# Computed volume per atom and formation energy for crystals that contain indium

The table below holds the volume per atom and formation energy of 9 crystals that contain indium, obtained from r2SCAN calculations performed in VASP.

```
crystal      structure  volume per atom (Å³)  formation energy (eV/atom)
AlGaInBiSb4        I-4                  34.2                      -0.045
GaIn5Sb3As3         Cm                  30.7                      -0.294
K2In2TeSO2        Pmm2                  26.7                      -1.177
InTlAg2S4          I-4                  25.1                      -0.402
Zr2InC        P6_3/mmc                  18.4                      -0.871
Sc5In3N8          P3m1                  14.0                      -1.296
TaInSn2O6        Fm-3m                  13.7                      -1.877
Y2ScInO6            R3                  13.3                      -3.372
In6WO12            R-3                  12.4                      -1.965
```

Crystals with a higher formation energy tend to have a larger volume per atom as well. The trend does not hold for InTlAg2S4 and K2In2TeSO2. Although the formation energy of InTlAg2S4 is higher (-0.402 eV/atom versus -1.177 eV/atom), its volume per atom, 25.1 Å³, is smaller than that of K2In2TeSO2, 26.7 Å³. The largest volume per atom belongs to AlGaInBiSb4 (34.2 Å³), the smallest to In6WO12 (12.4 Å³). Averaged over the 4 crystals that contain oxygen, the volume per atom is 16.5 Å³. The remaining crystals average 24.5 Å³.